Electron affinity, band gap and ionisation energy of films that contain tellurium

The table holds electron affinity, band gap and ionisation energy for 15 films that contain tellurium. The values come from LDA calculations run in VASP 6.6.1. The geometries come from a prior relaxation with PBEsol.

| crystal | crystal structure | film | electron affinity (eV) | band gap (eV) | ionisation energy (eV) |
|---|---|---|---|---|---|
| TeO2(101) | P4_12_12 | 12.2 Å | 3.8 | 2.540 | 6.38 |
| MgZnTe2(110) | – | 11 Å, Te at the surface | 3.7 | 2.004 | 5.66 |
| CdHgTeSe(11-20) | P3m1 | 4.5 Å | 4.0 | 1.691 | 5.70 |
| AgInTe2(11-20) | P3m1 | 4.6 Å | 4.0 | 1.603 | 5.56 |
| Cd5Te4Se(010) | R3m | 6.8 Å | 4.1 | 1.376 | 5.50 |
| CdSnTeSe(11-20) | R3m | 4.3 Å | 3.9 | 1.342 | 5.26 |
| GeSnTeS(11-20) | R3m | 4.1 Å | 4.1 | 0.955 | 5.02 |
| Pb5Te2Se3(100) | C2/m | 12.7 Å | 4.2 | 0.878 | 5.03 |
| Sb4Te3Se3(010) | C2/m | 8.3 Å | 4.3 | 0.821 | 5.11 |
| Hg2TeS(11-20) | P3m1 | 8.8 Å | 4.7 | 0.788 | 5.51 |
| ZrInAgTe3(010) | P2_1/m | 8.2 Å | 4.5 | 0.678 | 5.20 |
| Hg6Te5Se(010) | Cm | 6.8 Å | 4.5 | 0.640 | 5.15 |
| Hg2TeSe(110) | Pmc2_1 | 7.8 Å | 4.7 | 0.549 | 5.27 |
| Ge3TeSeS(11-20) | P3m1 | 5.9 Å | 4.4 | 0.478 | 4.87 |
| Ge2SnTe2Se(010) | Cm | 8.3 Å | 4.4 | 0.278 | 4.72 |

The largest band gap in the table belongs to TeO2(101) (2.540 eV), the smallest to Ge2SnTe2Se(010) (0.278 eV). As a rule, a larger band gap goes with a smaller electron affinity, though not in every case.

Hg2TeS(11-20) and Ge3TeSeS(11-20) do not fit. The band gap is larger for Hg2TeS(11-20) (0.788 eV against 0.478 eV), while the electron affinity of Hg2TeS(11-20) is larger (4.7 eV against 4.4 eV). The 3 crystals that contain germanium have a mean band gap of 0.570 eV, the others one of 1.242 eV.